Listed below are 11 crystals of space group I-4m2 that contain germanium and their density and effective hole mass, each computed in VASP 6.6.1 with r2SCAN.

| crystal | density (g/cm³) | hole mass (mₑ) |
|---|---|---|
| Si7Ge3 | 3.30 | 0.192 |
| SiGe2 | 4.41 | 0.128 |
| Ti2SiGeO8 | 4.44 | 1.955 |
| Zr2SiGeO8 | 4.99 | 2.672 |
| SiGe9 | 5.01 | 0.077 |
| Y2GeTe4 | 5.55 | 0.441 |
| ScTaSiGeO8 | 5.80 | 3.232 |
| LuNbSiGeO8 | 6.08 | 4.541 |
| ZrHfSiGeO8 | 6.13 | 2.687 |
| HfGeO4 | 7.14 | 3.402 |
| Hf2SiGeO8 | 7.30 | 2.618 |

Of the crystals listed, Hf2SiGeO8 has the highest density, 7.30 g/cm³, and Si7Ge3 has the lowest density, 3.30 g/cm³. A broad positive relation between density and effective hole mass is observed: a higher density mostly goes with a larger effective hole mass. This does not hold for Hf2SiGeO8 compared with ScTaSiGeO8. With a higher density, 7.30 g/cm³ versus 5.80 g/cm³, Hf2SiGeO8 nonetheless has a smaller effective hole mass, 2.618 mₑ versus 3.232 mₑ.